The table below lists the density, volume per atom and band gap of 8 crystals that contain chlorine, calculated with MS2 in VASP.

| crystal | structure | density (g/cm³) | volume per atom (Å³) | band gap (eV) |
|---|---|---|---|---|
| CuBiCl4 | R-3m | 4.8 | 23.83 | 0.74 |
| MnGaSe2Cl | P2/m | 4.6 | 23.19 | 0.00 |
| La2Br3Cl3 | P-6 | 4.5 | 28.86 | 4.04 |
| Ca2AsCl | P3m1 | 2.6 | 30.19 | 2.03 |
| SrCl2 | Pnnm | 2.6 | 33.64 | 5.96 |
| RbKCl2 | P4/mmm | 2.4 | 34.04 | 5.61 |
| ScCl3 | ReO3 type | 2.0 | 30.73 | 3.18 |
| KCl | rock salt | 2.0 | 31.35 | 5.81 |

On the whole, crystals with a larger volume per atom also tend to have a larger band gap, although the trend is not without exceptions. Looking closely, Ca2AsCl and La2Br3Cl3 do not fit the pattern. The volume per atom is 30.19 Å³ for Ca2AsCl and 28.86 Å³ for La2Br3Cl3, while the band gap is 2.03 eV for Ca2AsCl and 4.04 eV for La2Br3Cl3, so the band gap of Ca2AsCl is smaller.